Calculated formation energy and mean nearest-neighbour distance of crystals that contain cadmium

We calculated the formation energy and mean nearest-neighbour distance of 16 crystals that contain cadmium with PBEsol in VASP 6.6.1. The table collects the results.

```
crystal       structure  formation energy (eV/atom)  mean nearest-neighbour distance (Å)
CdAl2O4             R3m                     -2.4846                                1.908
CdCu3O4              Cm                     -0.5622                                1.942
Ti2CdSnO6            R3                     -2.3462                                1.966
Mg2ZnCd3O6           Cm                     -1.6476                                2.026
MgMnCdO3           P3m1                     -1.6239                                2.028
CdSnO2           P2_1/m                     -1.1578                                2.123
MnCdSn2P2N2        P3m1                      0.2148                                2.155
Zn4Cd3Se3S4         R3m                     -0.6512                                2.402
Cd3PbS4            Amm2                     -0.4977                                2.560
Mg2ZnCdSe2S2       C2/m                     -0.9015                                2.599
Cd2PbTe2Se           Cm                     -0.3660                                2.746
CdSn2As2           R-3m                     -0.0706                                2.780
TiCdBi2             R3m                      0.2263                                2.849
CdSnPb2S4        P4/mmm                     -0.4825                                2.875
Na5Cd2As3        I4/mmm                     -0.3141                                2.914
CdPb3Te2Se2          Cm                     -0.4156                                2.984
```

The crystals with a higher formation energy mostly also have a larger mean nearest-neighbour distance. One exception is MnCdSn2P2N2, whose formation energy (0.2148 eV/atom) is higher than that of CdSnPb2S4 (-0.4825 eV/atom) while its mean nearest-neighbour distance (2.155 Å) is smaller than that of CdSnPb2S4 (2.875 Å). The calculations leave open whether all of these crystals can be made, and some of them exist only on paper.